### Interlayer binding energy and mean nearest-neighbour distance across sheets that contain gallium

Take 13 sheets that contain gallium. Their interlayer binding energy and mean nearest-neighbour distance were worked out with PBE+D3(BJ) in GPAW 26.7.0, and that is what the table shows.

```
crystal                            form  binding energy of the two layers (J/m²)  mean nearest-neighbour distance (Å)
GaInS2               parallel, S over S                                   0.1845                               2.4464
GaSbSe2S            parallel, Se over S                                   0.2249                               2.6246
GaS           parallel, S over a hollow                                   0.2795                               2.3562
GaCBr               parallel, Br over C                                   0.2819                               2.0750
Ga2SeS             parallel, Se over Ga                                   0.2841                               2.4193
GaInSeS          turned 180°, S over Ga                                   0.2873                               2.5079
GaInSe2         turned 180°, Se over In                                   0.2929                               2.5710
GaSe               parallel, Se over Ga                                   0.2933                               2.4682
Ga2TeSe         turned 180°, Te over Ga                                   0.2968                               2.5179
GaInTeSe        turned 180°, Se over In                                   0.3003                               2.6346
GaTe            turned 180°, Te over Ga                                   0.3005                               2.5643
GaInTe2         turned 180°, Te over Ga                                   0.3024                               2.6911
GaTlTeSe  turned 180°, Te over a hollow                                   0.3349                               2.6585
```

Looking across the table, a higher interlayer binding energy tends to come with a larger mean nearest-neighbour distance. The tendency does not hold for every pair. GaSe has the higher interlayer binding energy (0.2933 J/m² against 0.2249 J/m² for GaSbSe2S), yet its mean nearest-neighbour distance of 2.4682 Å is smaller than that of GaSbSe2S, at 2.6246 Å. We see the same kind of exception again with GaCBr and GaInS2. Here GaCBr has the higher interlayer binding energy, 0.2819 J/m² against 0.1845 J/m² for GaInS2, so you might expect its mean nearest-neighbour distance to follow, but the mean nearest-neighbour distance of GaCBr is smaller, at 2.0750 Å compared with 2.4464 Å. Averaged over the 5 crystals that contain sulfur, the interlayer binding energy is 0.2521 J/m². For the remaining ones it is 0.3004 J/m². The interlayer binding energy of GaCBr is 0.2819 J/m² and that of GaInSeS is 0.2873 J/m², about the same. Their mean nearest-neighbour distances, though, come out quite different: 2.0750 Å and 2.5079 Å. If you run down the column, GaTlTeSe has the highest interlayer binding energy at 0.3349 J/m², and GaInS2 has the lowest at 0.1845 J/m².